Crystals that contain magnesium compared by formation energy and elastic constant C13

None of the values below were measured. The formation energy and elastic constant C13 of these 14 crystals that contain magnesium were calculated with PET-OMat-S in UPET 0.3.1.

\begin{tabular}{lrrr}
\hline
crystal & structure & formation energy (eV/atom) & C13 (GPa) \\
\hline
MgMnTe2 & R3m & -0.49 & 25.36 \\
MgCd7Se8 & P3m1 & -0.70 & 30.82 \\
Cs2Mg2BiSb & P4mm & -0.53 & 9.14 \\
MgAg2SiTe4 & I-4 & -0.29 & 32.55 \\
LaMgBN & P4/nmm & -0.71 & 39.47 \\
Mg2Pt & P6\_222 & -0.68 & 42.65 \\
MgMnTe2 & P-3m1 & -0.46 & 30.66 \\
Li5MgP & P4/mmm & -0.31 & 15.38 \\
Mg3FeS8 & R-3 & -0.75 & 49.14 \\
Mg2AsBr & R3m & -0.77 & 8.56 \\
MgPbTeSe & P3m1 & -0.66 & 29.36 \\
La2MgAu2Sn & P3m1 & -0.71 & 40.15 \\
LuMgGa3In3 & P-4m2 & -0.19 & 38.03 \\
Mg4CBr4 & I4/mmm & -0.75 & 32.62 \\
\hline
\end{tabular}

Whatever connection there may be between formation energy and elastic constant C13, it does not show up in these numbers. Looking at elastic constant C13 alone, Mg3FeS8 leads with 49.14 GPa, and Mg2AsBr trails with 8.56 GPa.